Crystals that contain oxygen: formation energy and effective hole mass

The table lists the formation energy and effective hole mass of 7 crystals that contain oxygen, calculated with PBE in VASP 6.6.1. The mean atomic mass follows from the formula alone and does not come from the calculations.

| crystal | formation energy (eV/atom) | hole mass (mₑ) | mean atomic mass (u) |
|---|---|---|---|
| Y2TaNbO8 (P1) | -3.16 | 1.91 | 48.30 |
| Ti3VO8 (Cm) | -2.87 | 4.67 | 26.88 |
| ZrTi2GeO8 (Imm2) | -2.73 | 2.09 | 32.30 |
| Si3SnO8 (Immm) | -2.25 | 1.39 | 27.58 |
| AlGaTeO6 (P-42_1m) | -1.80 | 1.42 | 35.59 |
| Cd2SeSO8 (C2/m) | -1.11 | 1.89 | 38.65 |
| Tl6TeO6 (R-3) | -0.79 | 0.99 | 111.53 |

- Of all crystals listed, Ti3VO8 has the largest effective hole mass (4.67 mₑ), while Tl6TeO6 has the smallest effective hole mass (0.99 mₑ).
- In most cases, the crystals with the larger effective hole mass have the lower formation energy.
- Cd2SeSO8 and Si3SnO8 run against this tendency. Cd2SeSO8 has the larger effective hole mass of the two (1.89 mₑ against 1.39 mₑ), yet its formation energy is higher (-1.11 eV/atom against -2.25 eV/atom).
- Y2TaNbO8 and Cd2SeSO8 match closely in effective hole mass (1.91 mₑ, 1.89 mₑ) but not in formation energy (-3.16 eV/atom, -1.11 eV/atom).